We calculated the density and density of states near the Fermi level of 17 crystals of two elements with r2SCAN+SOC, running the calculations in the unnamed code. The table gathers the results.

| crystal | structure | density (g/cm³) | DOS within 0.2 eV of the Fermi level (states/eV per atom) |
|---|---|---|---|
| Si5Pb3 | Pmm2 | 5.93 | 0.216 |
| TaP | P-62m | 9.86 | 0.319 |
| Ta2N | P-31m | 15.68 | 0.330 |
| TaGe2 | P6_222 | 11.27 | 0.343 |
| RuO2 | rutile | 7.08 | 0.508 |
| ThAu2 | P6/mmm | 15.30 | 0.531 |
| InSb | rock salt | 6.95 | 0.552 |
| ThPt3 | Cu3Au type | 18.17 | 0.606 |
| Mo2N | rutile | 9.22 | 0.656 |
| PtMo | Pmma | 16.00 | 0.672 |
| ThSe | rock salt | 9.84 | 0.682 |
| RuMo | WC type | 11.26 | 0.839 |
| V5Au | Cmmm | 9.07 | 0.879 |
| ZrPt8 | I4/mmm | 19.40 | 0.881 |
| TaV2 | cubic Laves | 10.52 | 1.203 |
| LaCd | CsCl type | 6.87 | 1.324 |
| Pt3Ir | P4/mmm | 21.46 | 1.461 |

For density of states near the Fermi level, the table runs from 0.216 states/eV per atom for Si5Pb3 up to 1.461 states/eV per atom for Pt3Ir. Plotting density of states near the Fermi level against density for these crystals would give no clear trend. A close match in density does not mean a close match in density of states near the Fermi level. With 6.95 g/cm³ and 6.87 g/cm³, InSb and LaCd are nearly equal in density, yet their density of states near the Fermi level is 0.552 states/eV per atom and 1.324 states/eV per atom.